## Films that contain sulfur: ionisation energy, surface energy, band gap and mean nearest-neighbour distance

Below are 8 films that contain sulfur, each with its ionisation energy, surface energy, band gap and mean nearest-neighbour distance as calculated with PBE+D3(BJ) in SIESTA.

| crystal | crystal structure | film | ionisation energy (eV) | surface energy (J/m²) | band gap (eV) | mean nearest-neighbour distance (Å) |
|---|---|---|---|---|---|---|
| In2CuPS2(100) | I-4m2 | 4.0 Å | 4.92 | 0.64 | 0.944 | 2.409 |
| Li2SO4(100) | P2_1/c | 8.1 Å | 7.24 | 0.49 | 5.976 | 1.628 |
| CdS(10-10) | wurtzite | 10.7 Å | 6.04 | 0.53 | 1.646 | 2.504 |
| MgCdSeS(11-20) | P3m1 | 12.5 Å | 6.19 | 0.60 | 2.271 | 2.489 |
| BaS2(001) | Cmcm | 12.0 Å | 3.61 | 0.52 | 0.688 | 2.486 |
| Cd2SeS(11-20) | P3m1 | 6.4 Å | 5.96 | 0.50 | 2.014 | 2.551 |
| ZnHgSeS(11-20) | P3m1 | 6.2 Å | 5.92 | 0.46 | 1.851 | 2.416 |
| CdZnS2(11-20) | R3m | 6.0 Å | 5.94 | 0.65 | 2.206 | 2.371 |

The band gap ranges from 0.688 eV for BaS2(001) up to 5.976 eV for Li2SO4(100). Crystals with a higher ionisation energy mostly have a larger band gap too. Compare CdS(10-10) and CdZnS2(11-20). The ionisation energy of CdS(10-10) is higher, 6.04 eV against 5.94 eV, but its band gap is smaller: 1.646 eV against 2.206 eV.